Net spin moments per atom of crystals of space group P4/mmm

The workflow computed net spin moments per atom for 9 crystals of space group P4/mmm. It used r2SCAN as the method and VASP 6.6.1 as the program. The results are collected in the following table. Before these calculations, the structures had been relaxed with PBE. The column for mean atomic mass does not come from the calculations. It is derived from the formula of each crystal.

| crystal | net moment per atom (μB) | mean atomic mass (u) |
|---|---|---|
| Cr2MoO9 | 0.025 | 28.66 |
| Ti2MnCo | 0.059 | 52.40 |
| CoNiB2 | 0.208 | 34.81 |
| Mn2FeNi | 2.389 | 56.10 |
| Fe6Pd5Pt | 1.740 | 88.52 |
| HfCrCN | 0.642 | 64.13 |
| Al2CoNi | 0.183 | 42.90 |
| Al2CoRh | 0.091 | 53.95 |
| Fe13Co3 | 2.492 | 56.42 |

For Fe13Co3, the net spin moment per atom is 2.492 μB. No other crystal in the table reaches this value. At the other end, Cr2MoO9 has the smallest net spin moment per atom, 0.025 μB. Crystals with a larger net spin moment per atom mostly have a higher mean atomic mass as well. CoNiB2 and Ti2MnCo are an example of an exception. Although the net spin moment per atom of CoNiB2 is larger, at 0.208 μB against 0.059 μB, its mean atomic mass is lower, at 34.81 u against 52.40 u. Of the crystals in the table, 3 contain iron. Their mean net spin moment per atom is 2.207 μB. For the rest the mean is 0.201 μB.